## Band gap, volume per atom and density of crystals that contain calcium: calculated values

Below, 9 crystals that contain calcium are listed together with their band gap, volume per atom and density, which were obtained from PBEsol calculations in Quantum ESPRESSO. It should be kept in mind that the mean atomic mass is given by the formula alone.

```
crystal             band gap (eV)  volume per atom (Å³)  mean atomic mass (u)  density (g/cm³)
Ca2LaTaN4 (I-4m2)            0.00                 14.04                    57             6.74
BaCaZr2O6 (I-42m)            3.73                 13.75                    46             5.51
CaPb (P4/mmm)                0.00                 28.62                   124             7.17
CaMg2BiP (P3m1)              0.60                 25.11                    66             4.35
Ca3WO6 (R-3)                 3.40                 13.70                    40             4.85
CaAgAs (P6_3/mmc)            0.00                 21.69                    74             5.69
CaAuAs (P6_3mc)              0.00                 21.64                   104             7.98
Ca2TiSiO6 (Fm-3m)            2.49                 10.15                    25             4.12
CaAg3 (Cu3Au type)           0.00                 19.73                    91             7.65
```

Where the mean atomic mass is higher, the volume per atom is mostly larger too. This tendency is not followed by CaAuAs and CaMg2BiP. Although CaAuAs has the higher mean atomic mass (104 u, compared with 66 u for CaMg2BiP), its volume per atom of 21.64 Å³ is smaller than the 25.11 Å³ of CaMg2BiP. For CaPb a volume per atom of 28.62 Å³ was obtained, the largest in the set, and for Ca2TiSiO6 one of 10.15 Å³, the smallest. The mean volume per atom is 12.53 Å³ for the 3 crystals that contain oxygen and 21.80 Å³ for all others.

Whether every one of these crystals can be made cannot be determined from such calculations. Some are known only on paper.